The table below lists 15 films with (100) faces that contain arsenic together with their minimum direct gap and electron affinity, all of which were calculated with HSE06@PBE in GPAW. It should be kept in mind that the geometries come from a prior relaxation with r2SCAN.

```
crystal,crystal structure,film,minimum direct gap (eV),electron affinity (eV)
Al2BAsP2(100),I-4m2,3.6 Å,2.55,3.1
AlGa2As3(100),Imm2,4.0 Å,2.63,3.3
Ga5As3P2(100),Imm2,3.9 Å,2.40,3.4
Al2GaSb2As(100),Imm2,4.3 Å,2.29,3.4
Ga5As2P3(100),C2,17.5 Å,1.75,3.4
Al2GaSbAs2(100),I-4m2,4.2 Å,1.88,3.6
AlGa2SbAs2(100),I-4m2,8.2 Å,1.47,3.7
AlInAsP(100),Pmn2_1,8.2 Å,2.10,3.7
AlGa2Sb2As(100),Imm2,8.6 Å,1.08,3.9
Al3As2P(100),I-4m2,8.0 Å,2.41,3.9
GaAlAs2(100),Pmn2_1,10.1 Å,1.44,4.1
AlInAs2(100),Pmn2_1,6.2 Å,1.18,4.4
Ga2InAs2P(100),Imm2,6.1 Å,1.52,4.5
Ga6Sb2AsP3(100),C2,6.1 Å,1.04,4.5
AlGa4As4P(100),Imm2,6.0 Å,1.18,4.6
```

The electron affinity ranges from 3.1 eV for Al2BAsP2(100) up to 4.6 eV for AlGa4As4P(100), so these two crystals mark the smallest and the largest electron affinity in the table. As a tendency, the crystals whose electron affinity is larger show a smaller minimum direct gap, even if a few do not fit. A counterexample is provided by Al3As2P(100), whose electron affinity of 3.9 eV is larger than the 3.4 eV of Ga5As2P3(100), while its minimum direct gap (2.41 eV) is nevertheless larger than the 1.75 eV of Ga5As2P3(100).